## Computed density and volume per atom for crystals that contain aluminium

Here are the density and volume per atom of 12 crystals that contain aluminium. None of these values is taken from experiment: each comes from my own MACE-MPA-0 calculation in MACE.

```
crystal    structure  density (g/cm³)  volume per atom (Å³)
NbAlO4         I-4m2            4.250                11.973
Sc4Al3N7        Immm            4.141                10.278
Al5Cu3            Pm            4.730                14.286
AlNi6Ge       P4/mmm            8.252                11.364
Ti2Al       P6_3/mmc            4.095                16.587
Sc2AlN3         P3m1            3.314                13.270
Al7GaAu4         R3m            7.757                18.667
Mn3Al          Fm-3m            6.717                11.854
AlNi2Au        F-43m           10.714                13.225
Al2InSbN2       Imm2            5.073                17.380
GaAlP2           R3m            3.161                20.834
MgAlRh2      Heusler            7.464                14.300
```

The volume per atom and the density do not appear to be related in any clear way here. The density is the mean atomic mass divided by the volume per atom. With the mass in u and the volume in Å³, I multiply by 1.6605 to get g/cm³. Among these crystals, the volume per atom of GaAlP2 is largest, at 20.834 Å³, while that of Sc4Al3N7 is smallest, at 10.278 Å³. The volume per atom is nearly the same for Sc2AlN3 and AlNi2Au (13.270 Å³ and 13.225 Å³), yet their densities differ clearly: 3.314 g/cm³ and 10.714 g/cm³.